## Summary of calculated gap between filled and empty levels and outward shift of the neighbours in selenium vacancies in crystals that contain sulfur

For 7 selenium vacancies in crystals that contain sulfur, the table gives the gap between filled and empty levels and outward shift of the neighbours. These are calculated values, obtained with GFN1-xTB in tblite 0.8.0.

```
crystal    crystal structure                                               defect  gap between filled and empty levels (eV)  mean outward shift of neighbours (Å)
WSeS                       –                  Se vacancy, sheet, cell of 35 atoms                                     1.375                                 -0.08
W2MoSe2S4                 Cm  Se vacancy (next to 1 Mo and 2 W), cell of 26 atoms                                     0.933                                 -0.09
W3MoSe5S3               P3m1           Se vacancy (site 5 of 5), cell of 35 atoms                                     0.420                                 -0.13
W2Se3S                 P-3m1           Se vacancy (site 3 of 3), cell of 35 atoms                                     0.256                                 -0.13
W3MoSe4S4                 Cm           Se vacancy (site 4 of 4), cell of 23 atoms                                     0.234                                 -0.07
W3MoSeS7                P3m1                         Se vacancy, cell of 47 atoms                                     0.228                                 -0.10
WMoSe2S2                P3m1           Se vacancy (next to 3 W), cell of 23 atoms                                     0.222                                 -0.08
```

The gap between filled and empty levels is largest for the Se vacancy in WSeS, with 1.375 eV, and smallest for the Se vacancy in WMoSe2S2, with 0.222 eV. In this table there is no clear relation between the gap between filled and empty levels and the outward shift of the neighbours.